The formation energy and maximum zone-centre phonon frequency without LO shift of 6 crystals of space group Immm that contain gold were calculated with PBEsol, using the unnamed code, and are given in the table.

```
crystal	formation energy (eV/atom)	max. phonon at Γ, no LO shift (cm⁻¹)
InAgAu2Sn2	-0.12	143.6
InNiAu2Sn2	-0.12	183.8
InCuAu2Sn2	-0.10	166.7
In3Au	-0.06	153.1
InCoAu2Sn2	-0.01	200.4
VAu2	-0.01	202.9
```

Maximum zone-centre phonon frequency without LO shift tends to be higher where formation energy is higher. In3Au and InNiAu2Sn2 go against this: In3Au has the higher formation energy (-0.06 eV/atom against -0.12 eV/atom) but the lower maximum zone-centre phonon frequency without LO shift (153.1 cm⁻¹ against 183.8 cm⁻¹).